Crystals that contain aluminium: elastic constant C12 and density of states near the Fermi level

Below are 9 crystals that contain aluminium. For each one the elastic constant C12 and density of states near the Fermi level were calculated with PBEsol, using VASP.

```
crystal,structure,C12 (GPa),DOS within 0.2 eV of the Fermi level (states/eV per atom)
TiAlIrW,F-43m,190.35,1.0
Ta3Al2W3,R32,147.23,0.8
AlNi2Mo,Heusler,208.20,0.8
AlGaCo,half-Heusler,97.30,0.6
Al3NiRhIr,P4mm,145.20,0.4
AlW3,Pm-3n,134.17,0.4
Zr2AlSb3,P-4m2,69.23,0.4
Al4CuPt,P4/mmm,78.49,0.4
AlP,rock salt,59.98,0.3
```

AlNi2Mo has the highest elastic constant C12 in the table, 208.20 GPa. The lowest elastic constant C12 belongs to AlP, with 59.98 GPa. The density of states near the Fermi level and the elastic constant C12 mostly rise together. A crystal with a higher density of states near the Fermi level usually has a higher elastic constant C12. Compare AlGaCo and Al3NiRhIr. The density of states near the Fermi level is higher for AlGaCo, 0.6 states/eV per atom against 0.4 states/eV per atom. Still, the elastic constant C12 of AlGaCo is lower, 97.30 GPa against 145.20 GPa.